Table of point defects in crystals that contain tantalum with their density of states near the Fermi level, outward shift of the neighbours, maximum shift of a host atom and defect formation energy

Here we compare 10 point defects in crystals that contain tantalum by their density of states near the Fermi level, outward shift of the neighbours, maximum shift of a host atom and defect formation energy. All values come from calculations with PBE+D3(BJ) in VASP 6.6.1.

| crystal | crystal structure | defect | DOS within 0.4 eV of the Fermi level (states/eV per atom) | mean outward shift of neighbours (Å) | max. shift of a host atom (Å) | defect formation energy (eV) |
|---|---|---|---|---|---|---|
| TaW3S8 | Pmm2 | W vacancy (site 3 of 3), cell of 23 atoms | 0.54 | 0.021 | 0.081 | 6.407 |
| TaW2MoSe8 | Pmm2 | Ta-on-W antisite (site 1 of 2), cell of 24 atoms | 0.31 | 0.029 | 0.056 | −0.668 |
| TaMo3Se2S6 | P3m1 | Se-on-S antisite (site 1 of 6), cell of 36 atoms | 0.18 | 0.044 | 0.049 | 0.476 |
| TaNbSeS3 | P3m1 | Nb vacancy, cell of 23 atoms | 0.61 | 0.069 | 0.085 | 5.938 |
| TaWS4 | P-3m1 | S-on-W antisite, cell of 36 atoms | 0.42 | 0.085 | 0.153 | 5.830 |
| TaNbSe3S | P3m1 | S-on-Ta antisite (next to 6 Se), cell of 36 atoms | 0.61 | 0.086 | 0.207 | 3.912 |
| TaWSe2S2 | P3m1 | Se-on-W antisite, cell of 24 atoms | 0.49 | 0.101 | 0.190 | 4.821 |
| TaSnS4 | P2/m | Sn-on-Ta antisite, cell of 24 atoms | 0.26 | 0.107 | 0.199 | 1.844 |
| Ti2TaSnSe8 | P2/m | Se vacancy (site 3 of 4), cell of 23 atoms | 0.53 | 0.274 | 0.322 | 2.771 |
| TaNb3S8 | P2/m | S vacancy (site 1 of 4), cell of 23 atoms | 0.49 | 0.275 | 0.308 | 3.107 |

When we move to crystals whose outward shift of the neighbours is larger, the maximum shift of a host atom mostly becomes larger too. The tendency does not hold for the Se-on-S antisite in TaMo3Se2S6 and the W vacancy in TaW3S8. Although the Se-on-S antisite in TaMo3Se2S6 has a larger outward shift of the neighbours (0.044 Å against 0.021 Å), its maximum shift of a host atom is smaller than that of the W vacancy in TaW3S8 (0.049 Å against 0.081 Å). The outward shift of the neighbours ranges from 0.021 Å for the W vacancy in TaW3S8 to 0.275 Å for the S vacancy in TaNb3S8. On average, the outward shift of the neighbours is 0.059 Å for the 4 crystals that contain tungsten and 0.143 Å for the rest. All defects here carry no charge, and their energies assume that atoms are exchanged with the pure elements.